**Crystals of three elements: density, net spin moment per atom and volume per atom**

For 7 crystals of three elements, we calculated density, net spin moment per atom and volume per atom with OFR2, using VASP. The results are given in the following table.

```
crystal   structure  density (g/cm³)  net moment per atom (μB)  volume per atom (Å³)
MnPt2Sn     Heusler            14.45                       1.0                  16.2
Ti3VN4        Pm-3m             5.61                       0.2                   9.3
MnPd2Sn     Heusler            10.07                       1.1                  15.9
NiBiO3         Imma             9.50                       0.2                  11.0
MnAu2Sn     Heusler            13.01                       1.1                  18.1
Mg2NiO3        Immm             4.73                       0.0                   9.1
GdMg2Pt9       R-3m            15.61                       0.6                  17.4
```

The highest density in the table belongs to GdMg2Pt9, at 15.61 g/cm³, and the lowest to Mg2NiO3, at 4.73 g/cm³. When the crystals are compared pairwise, the one with the larger volume per atom mostly has the higher density too. An exception is found in MnAu2Sn and MnPt2Sn. The volume per atom is 18.1 Å³ for MnAu2Sn and 16.2 Å³ for MnPt2Sn, so MnAu2Sn has the larger volume per atom, while its density, 13.01 g/cm³, is lower than that of MnPt2Sn, 14.45 g/cm³. The relation used here is simple. Density is mean atomic mass in u divided by volume per atom in Å³, and the factor 1.6605 converts this to g/cm³. Crystals that contain tin, of which there are 3, show a mean density of 12.51 g/cm³, while the other crystals average 8.86 g/cm³.